### Elastic constant C44, Poisson's ratio and Young's modulus computed for crystals of three elements

The elastic constant C44, Poisson's ratio and Young's modulus given here for 16 crystals of three elements are results of PBE calculations carried out with CP2K 2026.2.

```
crystal,C44 (GPa),Poisson's ratio,Young's modulus (GPa)
CsPbBr3 (cubic perovskite),5,0.304,21.63
LuTaO4 (I4_1/amd),17,0.378,98.46
GePb2C (P3m1),19,0.321,51.56
InAlSb2 (P3m1),19,0.263,59.05
CdPtS2 (P4/mmm),20,0.337,99.02
Sc3AlSi (Pm-3m),24,0.232,98.65
InAlSb2 (P-4m2),30,0.263,61.36
GaInP2 (P3m1),32,0.263,93.20
Al2AsP (P3m1),36,0.256,108.07
In3AsN2 (I-4m2),36,0.355,74.05
SrPbO3 (cubic perovskite),48,0.245,152.49
RuBiO3 (R3c),77,0.338,146.58
Hf5SiN8 (F-43m),115,0.287,287.65
ScInN2 (P4/mmm),126,0.242,276.87
SiPbC2 (I-42d),147,0.189,264.38
WSiGe (I4mm),160,0.181,355.18
```

The elastic constant C44 mostly increases along with the Young's modulus. CdPtS2 does not follow this tendency. Compared with In3AsN2, it has the higher Young's modulus (99.02 GPa against 74.05 GPa), but the lower elastic constant C44 (20 GPa against 36 GPa).